None of the numbers below were measured. The densities of states near the Fermi level of these 11 crystals that contain ruthenium were calculated with PBE in CP2K 2026.2. Unlike the other properties, the mean atomic mass needs no calculation beyond simple arithmetic, since it comes straight from the formula.

| crystal | structure | DOS within 0.2 eV of the Fermi level (states/eV per atom) | mean atomic mass (u) |
|---|---|---|---|
| Rh3Ru | P6_3/mmc | 1.414 | 102 |
| TiRu6Mo | P-6m2 | 1.303 | 94 |
| Cr6IrRuN2 | P4/mmm | 1.297 | 63 |
| NiCu3Ru | I4mm | 1.024 | 70 |
| Al3RuW | I4mm | 0.752 | 73 |
| TiNbRu2 | Pmma | 0.660 | 86 |
| IrRuSi4 | P4/mmm | 0.558 | 68 |
| RuPbO3 | R3m | 0.521 | 71 |
| Ti2Al3Ru3 | P-4m2 | 0.504 | 60 |
| Al3CoNiRu | P4mm | 0.413 | 50 |
| Al3NiRu2 | P-3m1 | 0.238 | 57 |

No crystal in the table exceeds the density of states near the Fermi level of Rh3Ru, at 1.414 states/eV per atom, and none falls below that of Al3NiRu2, at 0.238 states/eV per atom. There is a clear tendency here for a higher mean atomic mass to come with a higher density of states near the Fermi level. The trend does not hold for TiNbRu2 and Cr6IrRuN2. With 86 u against 63 u, TiNbRu2 is the one whose mean atomic mass is higher, but its density of states near the Fermi level is lower (0.660 states/eV per atom against 1.297 states/eV per atom). On average, the density of states near the Fermi level is 0.477 states/eV per atom for the 4 crystals that contain aluminium and 0.968 states/eV per atom for the others.